The following table holds 8 crystals that contain copper. For each of them the elastic constant C11, formation energy, mean nearest-neighbour distance and elastic constant C13 were calculated with vdW-DF-cx, and the program used was SIESTA 5.4.2.

```
crystal,structure,C11 (GPa),formation energy (eV/atom),mean nearest-neighbour distance (Å),C13 (GPa)
Ba2CuO2F,R-3m,78,-2.54,2.24,38
TiZnCu2S4,I-42m,106,-0.91,2.29,77
Al3CuP2Se2,P-4m2,131,-0.58,2.40,60
Al3CuP2Te2,P-4m2,119,-0.39,2.47,53
Cu2AsF,P-4m2,79,-0.36,2.21,83
Cu3AgO2,R-3m,113,-0.35,1.89,94
CuIr,WC type,456,0.15,2.64,143
Cu2CN2,I4/mmm,84,0.35,1.60,109
```

As a rule of thumb, a higher elastic constant C13 goes with a higher formation energy in this table, with some exceptions. TiZnCu2S4 and Al3CuP2Te2 go against the tendency. Although the elastic constant C13 of TiZnCu2S4 is higher (77 GPa versus 53 GPa), its formation energy is lower than that of Al3CuP2Te2 (-0.91 eV/atom versus -0.39 eV/atom). The elastic constant C13 is highest for CuIr, at 143 GPa, and lowest for Ba2CuO2F, at 38 GPa.